# Data set of crystals that contain titanium: transverse speed of sound, elastic constant C33 and maximum zone-centre phonon frequency without LO shift

For 13 crystals that contain titanium we calculated the transverse speed of sound, elastic constant C33 and maximum zone-centre phonon frequency without LO shift with SevenNet-l3i5, using SevenNet 0.13.0, and collected the results in the table below.

| crystal | structure | transverse speed of sound (km/s) | C33 (GPa) | max. phonon at Γ, no LO shift (cm⁻¹) |
|---|---|---|---|---|
| TiMoCN | P4/mmm | 4.019 | 671 | 611.7 |
| HfTiN2 | P-6m2 | 3.585 | 572 | 738.6 |
| TiCo6Si6 | P6/mmm | 3.781 | 511 | 495.6 |
| ZrTiC2 | P4/nmm | 5.257 | 486 | 654.6 |
| TiNbCo6 | P-6m2 | 2.499 | 331 | 274.1 |
| Ti3Mo3Si2C4 | P3m1 | 3.561 | 315 | 645.5 |
| TiVMnFe | P4mm | 2.320 | 299 | 321.8 |
| Ti3Nb3Al2C4 | P3m1 | 3.974 | 275 | 654.5 |
| Ti3Co3SiGe2 | P-6 | 2.895 | 231 | 371.1 |
| Ti2NbAs2C | P3m1 | 2.944 | 218 | 540.3 |
| ZrTi2Pb3O9 | P-3m1 | 2.968 | 183 | 800.9 |
| TiCoAuMo | P4mm | 1.787 | 167 | 265.4 |
| MgTiInC | P-6m2 | 2.389 | 105 | 494.7 |

TiMoCN has the highest elastic constant C33 in the table, at 671 GPa. The lowest elastic constant C33 belongs to MgTiInC, at 105 GPa. As a rule, the transverse speed of sound is higher where the elastic constant C33 is higher. This is a tendency, not a strict law. TiVMnFe and ZrTi2Pb3O9 go against this tendency. TiVMnFe has the higher elastic constant C33 of the two (299 GPa against 183 GPa), yet its transverse speed of sound (2.320 km/s) is lower than that of ZrTi2Pb3O9 (2.968 km/s).